The table lists 10 sheets that contain zirconium together with their band gap, energy above the bulk and mean nearest-neighbour distance. All values were calculated with r2SCAN+D3(BJ) in VASP.

```json
[
  {"crystal": "Zr4Te5Se3", "form": "2 layers", "band gap (eV)": 0.000, "energy above the bulk (J/m²)": 0.36, "mean nearest-neighbour distance (Å)": 2.78},
  {"crystal": "ZrS2", "form": "single layer", "band gap (eV)": 1.538, "energy above the bulk (J/m²)": 0.33, "mean nearest-neighbour distance (Å)": 2.57},
  {"crystal": "Zr2HfSnS8", "form": "2 layers", "band gap (eV)": 1.256, "energy above the bulk (J/m²)": 0.33, "mean nearest-neighbour distance (Å)": 2.54},
  {"crystal": "ZrSeS2", "form": "single layer", "band gap (eV)": 1.233, "energy above the bulk (J/m²)": 0.34, "mean nearest-neighbour distance (Å)": 2.39},
  {"crystal": "ZrTiP2Cl2", "form": "2 layers", "band gap (eV)": 1.365, "energy above the bulk (J/m²)": 0.35, "mean nearest-neighbour distance (Å)": 2.48},
  {"crystal": "ZrSiTe", "form": "single layer", "band gap (eV)": 0.000, "energy above the bulk (J/m²)": 0.51, "mean nearest-neighbour distance (Å)": 2.78},
  {"crystal": "ZrNbTe2S2", "form": "single layer", "band gap (eV)": 0.000, "energy above the bulk (J/m²)": 0.43, "mean nearest-neighbour distance (Å)": 2.61},
  {"crystal": "Zr2Se3S", "form": "3 layers", "band gap (eV)": 0.786, "energy above the bulk (J/m²)": 0.35, "mean nearest-neighbour distance (Å)": 2.62},
  {"crystal": "ZrTe5", "form": "single layer", "band gap (eV)": 0.000, "energy above the bulk (J/m²)": 0.28, "mean nearest-neighbour distance (Å)": 2.89},
  {"crystal": "ZrHfSe2S2", "form": "single layer", "band gap (eV)": 1.067, "energy above the bulk (J/m²)": 0.33, "mean nearest-neighbour distance (Å)": 2.58}
]
```

- ZrNbTe2S2 has a mean nearest-neighbour distance of 2.61 Å and Zr2Se3S one of 2.62 Å, so the two are nearly equal in this respect. Their band gap tells a different story: 0.000 eV for ZrNbTe2S2, 0.786 eV for Zr2Se3S.
- Compare the columns for mean nearest-neighbour distance and band gap. Where the mean nearest-neighbour distance is larger, the band gap is mostly smaller.
- Not every pair fits. Compare ZrS2 (mean nearest-neighbour distance 2.57 Å, band gap 1.538 eV) with ZrSeS2 (mean nearest-neighbour distance 2.39 Å, band gap 1.233 eV). The mean nearest-neighbour distance is larger for ZrS2, and yet the band gap is larger.